The table contains 9 films that contain oxygen together with their ionisation energy and band gap, which were calculated with r2SCAN+rVV10 in VASP 6.6.1. Before these calculations, all structures had been relaxed with r2SCAN.

| crystal | crystal structure | film | ionisation energy (eV) | band gap (eV) |
|---|---|---|---|---|
| CsClO3(11-20) | R3m | 9.5 Å | 6.7 | 5.87 |
| LaOF(0001) | R-3m | 20.1 Å | 5.8 | 4.46 |
| ZrGeO4(010) | P2_1/c | 9.3 Å | 7.9 | 3.48 |
| SiO2(001) | rutile | 12.1 Å | 7.0 | 3.29 |
| LiHC2O2(010) | P-1 | 4.7 Å | 6.5 | 3.24 |
| LaVO4(110) | I4_1/amd | 10.5 Å | 7.4 | 3.21 |
| ZrO2(010) | P2_1/c | 10.4 Å | 3.8 | 2.43 |
| Bi2SeO2(101) | I4/mmm | 7.4 Å | 5.0 | 2.18 |
| TiGeO4(010) | Cmmm | 12.9 Å | 8.1 | 1.70 |

Of all the crystals in the table, CsClO3(11-20) had the largest band gap (5.87 eV), and TiGeO4(010) had the smallest band gap (1.70 eV). No clear relation between band gap and ionisation energy could be seen in this table.